Crystals that contain bismuth, with calculated mean nearest-neighbour distance and density

Listed below are 9 crystals that contain bismuth together with their mean nearest-neighbour distance and density. The values come from PBE+D3(BJ) calculations performed in CP2K 2026.2.

```
crystal,mean nearest-neighbour distance (Å),density (g/cm³)
CuBi2O4 (I4/mmm),2.202,9.172
KBiO3 (cubic perovskite),2.323,6.221
Al2BiAs (P3m1),2.545,5.130
BiS3 (R3m),2.581,5.250
Bi4Sb4Te3Se3S6 (Pm),2.823,6.482
BiSI (Pnma),2.839,6.750
BiSbTe2Se (R3m),3.024,7.154
BiSb3Te6 (C2/m),3.048,6.865
Ba2Bi (I4/mmm),3.607,6.047
```

Of all entries, CuBi2O4 shows the highest density (9.172 g/cm³). At the other end stands Al2BiAs, with 5.130 g/cm³. The mean nearest-neighbour distance and the density appear to be unrelated for the crystals considered here.